## Computed mean nearest-neighbour distance, density of states near the Fermi level and formation energy of selected crystals of space group Cmme

For this report I calculated the mean nearest-neighbour distance, density of states near the Fermi level and formation energy of 14 crystals of space group Cmme, using PBE in VASP 6.6.1, and the results are gathered in the table below.

\begin{tabular}{lrrr}
\hline
crystal & mean nearest-neighbour distance (Å) & DOS within 0.2 eV of the Fermi level (states/eV per atom) & formation energy (eV/atom) \\
\hline
CoRu & 2.4840 & 1.54 & 0.381 \\
Hg3BiAs & 2.8998 & 0.34 & 0.154 \\
CoCu & 2.4229 & 0.85 & 0.117 \\
Zn3BiAs & 2.6226 & 0.25 & 0.114 \\
Cd3SbP & 2.7423 & 0.29 & 0.102 \\
Cd3AsP & 2.7250 & 0.20 & 0.097 \\
Cd3BiAs & 2.8297 & 0.35 & 0.090 \\
InSn & 3.2564 & 0.47 & 0.025 \\
Zn3AsP & 2.4921 & 0.19 & 0.009 \\
WMo & 2.7440 & 0.55 & 0.004 \\
NbW & 2.7601 & 0.65 & -0.038 \\
Mg3BiAs & 2.7338 & 0.27 & -0.279 \\
InAuO & 2.1566 & 0.07 & -0.323 \\
Al2CuRu & 2.5602 & 0.49 & -0.493 \\
\hline
\end{tabular}

InSn comes out with the largest mean nearest-neighbour distance in the table, 3.2564 Å, whilst InAuO has the smallest mean nearest-neighbour distance, 2.1566 Å. No clear trend links the density of states near the Fermi level to the mean nearest-neighbour distance in this set of results. Although the mean nearest-neighbour distance of CoRu (2.4840 Å) is very close to that of Zn3AsP (2.4921 Å), the density of states near the Fermi level is quite different: 1.54 states/eV per atom against 0.19 states/eV per atom. The mean nearest-neighbour distance increases steadily along the series Zn3BiAs 2.6226 Å, Cd3BiAs 2.8297 Å, Hg3BiAs 2.8998 Å, in which a single element is swapped for the one below it in the periodic table.